### Calculated heat capacity at 300 K and Poisson's ratio for crystals of space group Cm that contain nitrogen

Each row is one of 7 crystals of space group Cm that contain nitrogen. The columns give the heat capacity at 300 K and Poisson's ratio. These are calculated values (PBEsol, Quantum ESPRESSO 7.5).

| crystal | isobaric heat capacity at 300 K (J/(K·mol of atoms)) | Poisson's ratio |
|---|---|---|
| ScGaN2 | 18.65 | 0.322 |
| ScAl3N4 | 16.39 | 0.305 |
| GaInN2 | 18.87 | 0.298 |
| GaAlN2 | 16.58 | 0.260 |
| AlBN2 | 13.05 | 0.240 |
| AlB3N4 | 11.01 | 0.210 |
| B2PN | 13.04 | 0.163 |

Of all crystals in the table, GaInN2 has the highest heat capacity at 300 K (18.87 J/(K·mol of atoms)). AlB3N4 has the lowest heat capacity at 300 K (11.01 J/(K·mol of atoms)). Crystals with a higher Poisson's ratio tend to have a higher heat capacity at 300 K as well. Not all crystals follow it. ScGaN2 has a higher Poisson's ratio than GaInN2, 0.322 versus 0.298. Its heat capacity at 300 K, however, is lower: 18.65 J/(K·mol of atoms) versus 18.87 J/(K·mol of atoms).